# Density of states near the Fermi level, surface energy, work function and mean nearest-neighbour distance for a set of films with (111) faces

The following values of the density of states near the Fermi level, surface energy, work function and mean nearest-neighbour distance refer to 7 films with (111) faces and were obtained from r2SCAN calculations performed with VASP.

```
crystal,crystal structure,film,DOS within 0.2 eV of the Fermi level (states/eV per atom),surface energy (J/m²),work function (eV),mean nearest-neighbour distance (Å)
Sr(111),bcc,5.4 Å,1.35,0.41,2.3,3.90
ThTl3(111),Cu3Au type,5.5 Å,0.99,0.81,3.5,3.12
Th3Y(111),Cu3Au type,11.5 Å,1.25,1.00,3.6,3.47
Cr(111),bcc,4.1 Å,0.73,3.57,4.0,2.16
YGa3(111),Cu3Au type,7.3 Å,0.57,1.00,4.0,2.88
Al(111),fcc,11.7 Å,0.47,0.94,4.2,2.82
Pd(111),fcc,8.9 Å,2.28,1.56,5.3,2.76
```

A tendency can be seen for the work function to be smaller in those crystals whose mean nearest-neighbour distance is larger. The tendency does not hold for Al(111) and Cr(111). With a mean nearest-neighbour distance of 2.82 Å, Al(111) exceeds Cr(111) (2.16 Å) in this respect, but its work function of 4.2 eV is larger than that of Cr(111), which is 4.0 eV.